Density and lattice parameter a across crystals with the zinc-blende structure

For 6 crystals with the zinc-blende structure we calculated the density and lattice parameter a with PBE+MBD in VASP 6.6.1, and the table collects those values. The mean atomic mass column is just worked out from the formula of each crystal.

```
crystal	density (g/cm³)	mean atomic mass (u)	a (Å)
HgTe	7.6	164.09	6.59
HgSe	7.7	139.78	6.22
InAs	5.5	94.87	6.13
HgS	7.3	116.33	5.95
BeTe	5.1	68.31	5.62
BN	3.5	12.41	3.60
```

So lattice parameter a and mean atomic mass tend to rise together, and a larger lattice parameter a generally means a higher mean atomic mass. Not every crystal fits, though. InAs has a lattice parameter a of 6.13 Å against 5.95 Å for HgS, but its mean atomic mass, at 94.87 u, is lower than the 116.33 u of HgS. For lattice parameter a, the two ends are HgTe at 6.59 Å and BN at 3.60 Å. If we go down the group in the series HgS 5.95 Å, HgSe 6.22 Å, HgTe 6.59 Å, the lattice parameter a keeps rising.